Table of density, mean nearest-neighbour distance and density of states near the Fermi level for crystals of two elements

This table gives calculated density, mean nearest-neighbour distance and density of states near the Fermi level for 18 crystals of two elements. The method is PBE+SOC, and the calculations were done in SIESTA. The mean atomic mass is taken from the formula of each crystal. It is not a result of the calculations.

\begin{tabular}{lrrrrr}
\hline
crystal & structure & density (g/cm³) & mean atomic mass (u) & mean nearest-neighbour distance (Å) & DOS within 0.2 eV of the Fermi level (states/eV per atom) \\
\hline
ScN & rock salt & 4.25 & 29.5 & 2.2586 & 0.02 \\
Ag2F & CdI2 type & 8.45 & 78.2 & 2.4848 & 0.13 \\
Li2F & CdI2 type & 1.49 & 11.0 & 2.0466 & 0.13 \\
Na2F & CdI2 type & 1.80 & 21.7 & 2.4003 & 0.15 \\
ScSb & rock salt & 5.38 & 83.4 & 2.9519 & 0.18 \\
Sn7C & Amm2 & 5.53 & 105.4 & 2.5807 & 0.27 \\
MgAg & CsCl type & 5.87 & 66.1 & 2.8964 & 0.29 \\
ZrN & rock salt & 7.16 & 52.6 & 2.3025 & 0.33 \\
CuSn & R-3m & 7.80 & 91.1 & 2.8018 & 0.35 \\
InCu & R-3m & 7.95 & 89.2 & 2.8236 & 0.37 \\
GaP & WC type & 4.61 & 50.3 & 2.6308 & 0.43 \\
Pb7C & Amm2 & 8.75 & 182.8 & 2.7637 & 0.51 \\
ScS & rock salt & 3.59 & 38.5 & 2.6116 & 0.53 \\
In2O & Pn-3m & 5.87 & 81.9 & 2.2428 & 0.59 \\
ScSe & rock salt & 4.95 & 62.0 & 2.7505 & 0.64 \\
SrCd & CsCl type & 5.07 & 100.0 & 3.4921 & 0.70 \\
NaSr & CsCl type & 2.07 & 55.3 & 3.8613 & 0.70 \\
SrLi & CsCl type & 2.13 & 47.3 & 3.6302 & 0.96 \\
\hline
\end{tabular}

The density ranges from 1.49 g/cm³ for Li2F to 8.75 g/cm³ for Pb7C. In most pairs of crystals, the one with the higher mean atomic mass also has the higher density.

Sn7C and Ag2F go against this. Although Sn7C has the higher mean atomic mass of the two (105.4 u and 78.2 u), its density of 5.53 g/cm³ is lower than the 8.45 g/cm³ of Ag2F. Sn7C has the heavier atoms, yet it is the less dense of the two. The reason is that its atoms take up more room: 31.62 Å³ per atom against 15.38 Å³ for Ag2F. The 3 crystals that contain strontium have a mean density of 3.09 g/cm³. For the others, the mean is 5.56 g/cm³.